## Crystals of space group Fm-3m: Fermi velocity, band gap, density of states near the Fermi level and mean nearest-neighbour distance

The table lists Fermi velocity, band gap, density of states near the Fermi level and mean nearest-neighbour distance for 10 crystals of space group Fm-3m, calculated with PBE in VASP.

<table>
<tr><th>crystal</th><th>mean Fermi velocity (×10⁵ m/s)</th><th>band gap (eV)</th><th>DOS within 0.2 eV of the Fermi level (states/eV per atom)</th><th>mean nearest-neighbour distance (Å)</th></tr>
<tr><td>TaNb3</td><td>5.219</td><td>0.0</td><td>1.51</td><td>2.8672</td></tr>
<tr><td>Ni3Ag</td><td>1.904</td><td>0.0</td><td>1.48</td><td>2.5421</td></tr>
<tr><td>Ni3Au</td><td>2.189</td><td>0.0</td><td>1.38</td><td>2.5497</td></tr>
<tr><td>Mn3Al</td><td>1.505</td><td>0.0</td><td>1.34</td><td>2.4732</td></tr>
<tr><td>Fe3Sn</td><td>3.267</td><td>0.0</td><td>0.90</td><td>2.6055</td></tr>
<tr><td>Ni3Sn</td><td>4.593</td><td>0.0</td><td>0.72</td><td>2.5711</td></tr>
<tr><td>YAl3</td><td>7.259</td><td>0.0</td><td>0.61</td><td>2.9646</td></tr>
<tr><td>Ge3Sn</td><td>12.100</td><td>0.0</td><td>0.53</td><td>3.0356</td></tr>
<tr><td>Ga3Au</td><td>10.951</td><td>0.0</td><td>0.35</td><td>2.8929</td></tr>
<tr><td>Zn3Au</td><td>13.728</td><td>0.0</td><td>0.23</td><td>2.7261</td></tr>
</table>

On the whole, Fermi velocity follows mean nearest-neighbour distance. Entries with a larger mean nearest-neighbour distance mostly show a higher Fermi velocity. YAl3 and Zn3Au deviate from this tendency. YAl3 has the larger mean nearest-neighbour distance of the two (2.9646 Å against 2.7261 Å), yet its Fermi velocity is lower than that of Zn3Au (7.259 ×10⁵ m/s against 13.728 ×10⁵ m/s). Mean nearest-neighbour distance ranges from 2.4732 Å for Mn3Al to 3.0356 Å for Ge3Sn.

As is usual for PBE, the calculated band gaps are expected to be smaller than measured ones.